For 7 point defects in crystals that contain chlorine, maximum gap near the Fermi level and maximum atomic spin moment were calculated with LDA, using SIESTA. The table gives the results. Structures come from an earlier relaxation with PBE+D3(BJ).

```json
[
  {"crystal": "HfNCl", "crystal structure": "R-3m", "defect": "Hf vacancy, cell of 23 atoms", "max. gap near the Fermi level (eV)": 2.119, "max. spin moment of an atom (μB)": 0.388},
  {"crystal": "MgCl2", "crystal structure": "R-3m", "defect": "Mg vacancy, +2% biaxial strain in the (0001) plane, cell of 35 atoms", "max. gap near the Fermi level (eV)": 5.059, "max. spin moment of an atom (μB)": 0.281},
  {"crystal": "CaMgCl4", "crystal structure": "C2/m", "defect": "O-doped, cell of 36 atoms", "max. gap near the Fermi level (eV)": 4.190, "max. spin moment of an atom (μB)": 0.689},
  {"crystal": "HfCl4", "crystal structure": "P2/c", "defect": "S-doped, cell of 30 atoms", "max. gap near the Fermi level (eV)": 2.696, "max. spin moment of an atom (μB)": 0.699},
  {"crystal": "Mg3Cl5F", "crystal structure": "P3m1", "defect": "Cl interstitial, cell of 37 atoms", "max. gap near the Fermi level (eV)": 3.481, "max. spin moment of an atom (μB)": 0.488},
  {"crystal": "ZrHfN2Cl2", "crystal structure": "R3m", "defect": "Zr vacancy, cell of 23 atoms", "max. gap near the Fermi level (eV)": 2.107, "max. spin moment of an atom (μB)": 0.431},
  {"crystal": "HfTiCl8", "crystal structure": "P2", "defect": "Cl vacancy (site 4 of 4), cell of 29 atoms", "max. gap near the Fermi level (eV)": 2.385, "max. spin moment of an atom (μB)": 0.610}
]
```

5.059 eV for the Mg vacancy in MgCl2 is the largest maximum gap near the Fermi level listed. The smallest is 2.107 eV, for the Zr vacancy in ZrHfN2Cl2. Across these crystals, maximum atomic spin moment does not follow maximum gap near the Fermi level in any clear way. Of the crystals listed, 3 contain magnesium. For them the maximum gap near the Fermi level averages 4.243 eV. The remaining crystals average 2.327 eV.